### Crystals that contain scandium: densities

For 12 crystals that contain scandium, the table gives the densities that VASP yields at the PBE level. The column for mean atomic mass follows directly from each formula and involves no calculation of the crystal.

| crystal | structure | density (g/cm³) | mean atomic mass (u) |
|---|---|---|---|
| ScH2 | I4_122 | 2.13 | 15.66 |
| ScBe | Cmcm | 2.70 | 26.98 |
| ScSi4O | P6/mmm | 3.10 | 28.88 |
| ScSb2N3 | P6/mmm | 5.99 | 55.08 |
| Sc2Ga5As | P4/nmm | 5.79 | 64.18 |
| SrSc | P6_3/mmc | 2.09 | 66.29 |
| Sc4Ta | P-43m | 4.73 | 72.15 |
| Sc3Re | Fm-3m | 6.77 | 80.27 |
| Cs3Sc2Hf | P6/mmm | 4.41 | 111.19 |
| ScTa2 | CdI2 type | 11.31 | 135.62 |
| ScRe3 | I4/mmm | 15.64 | 150.90 |
| ScOs3 | Pm-3n | 16.14 | 153.91 |

Where the mean atomic mass is higher, the density is usually higher too. One exception involves SrSc and ScSi4O. The mean atomic mass of SrSc is higher (66.29 u against 28.88 u), but its density is lower (2.09 g/cm³ against 3.10 g/cm³). Density divides mean atomic mass by volume per atom. For SrSc the volume per atom is 52.6 Å³, for ScSi4O it is 15.5 Å³, and this extra room makes SrSc the less dense of the two even though its atoms are heavier. Another exception involves Cs3Sc2Hf and ScSb2N3. Although the mean atomic mass of Cs3Sc2Hf is higher (111.19 u against 55.08 u), the density of Cs3Sc2Hf is lower than that of ScSb2N3 (4.41 g/cm³ against 5.99 g/cm³). Cs3Sc2Hf is the less dense of the two although its atoms are heavier. The reason is that they take up more room, with a volume per atom of 41.9 Å³ against 15.3 Å³ for ScSb2N3. The table places ScOs3 at the top in density, with 16.14 g/cm³, and SrSc at the bottom, with 2.09 g/cm³.

With PBE, volumes usually come out slightly large, and densities slightly small as a result.